Computed lattice parameter a and maximum atomic spin moment of crystals of space group P-31c

I ran PBE+U calculations in VASP 6.6.1 for 16 crystals of space group P-31c, and the table gives their lattice parameter a and maximum atomic spin moment. I did not calculate the mean atomic mass. It comes directly from the chemical formula.

| crystal | a (Å) | mean atomic mass (u) | max. spin moment of an atom (μB) |
|---|---|---|---|
| NaCdNiF6 | 5.48 | 34.2 | 2.33 |
| BaLiVF6 | 5.38 | 34.4 | 1.89 |
| NaVCdF6 | 5.55 | 33.4 | 1.89 |
| CaFeAgF6 | 5.68 | 35.3 | 4.43 |
| Li2Mn2Al2O7 | 4.98 | 22.3 | 3.93 |
| SrNiAgF6 | 5.60 | 40.9 | 1.83 |
| Na2Fe2C2O7 | 5.01 | 22.6 | 3.66 |
| SrMgFeF6 | 5.43 | 31.3 | 3.78 |
| CaNiAgF6 | 5.52 | 35.6 | 1.84 |
| Na2Fe2B2O7 | 5.03 | 22.4 | 4.20 |
| LiZnCrF6 | 5.06 | 26.5 | 2.91 |
| NaCaVF6 | 5.54 | 25.3 | 1.89 |
| Li2Cr2Al2O7 | 4.96 | 21.8 | 2.81 |
| BaFeAgF6 | 5.92 | 46.1 | 4.43 |
| YCoTeO6 | 5.05 | 41.3 | 0.00 |
| SrFeAgF6 | 5.81 | 40.6 | 4.43 |

Crystals with a larger lattice parameter a mostly have a higher mean atomic mass as well. NaVCdF6 does not follow this: its lattice parameter a is larger than that of YCoTeO6 (5.55 Å against 5.05 Å), yet its mean atomic mass is lower (33.4 u against 41.3 u).